Calculated band gaps of crystals of space group R-3c

The following table summarizes the band gaps of 14 crystals of space group R-3c, as calculated with SIESTA 5.4.2 at the PBEsol level. The structures used here were obtained from a preceding relaxation with PBE. The mean atomic mass was obtained from the formula and not from the calculations.

```
crystal   mean atomic mass (u)  band gap (eV)
RuH3                        26           0.00
Ba4HfO6                     75           3.09
AlInSe3                     76           0.00
AlH3                         8           1.91
Ca4HfO6                     40           3.63
LaFeO3                      49           0.00
HfPb4O6                    100           1.51
TlFeO3                      62           0.00
Ti2O3                       29           0.00
Cs6Br4O                    103           1.88
Sr4HfO6                     57           3.62
Y2O3                        45           4.40
Cs4PbCl6                    87           4.27
Fe2O3                       32           0.00
```

In the series Ca4HfO6 3.63 eV, Sr4HfO6 3.62 eV, Ba4HfO6 3.09 eV, only one element changes, moving down a group of the periodic table, and the band gap decreases at each step. Within this set, the mean atomic mass and the band gap appear to be unrelated. Although Ba4HfO6 and AlInSe3 have nearly equal values of the mean atomic mass, 75 u and 76 u, the band gap is 3.09 eV for Ba4HfO6 and 0.00 eV for AlInSe3. A mean band gap of 0.00 eV is obtained for the 3 crystals that contain iron, and one of 2.21 eV for the remaining crystals.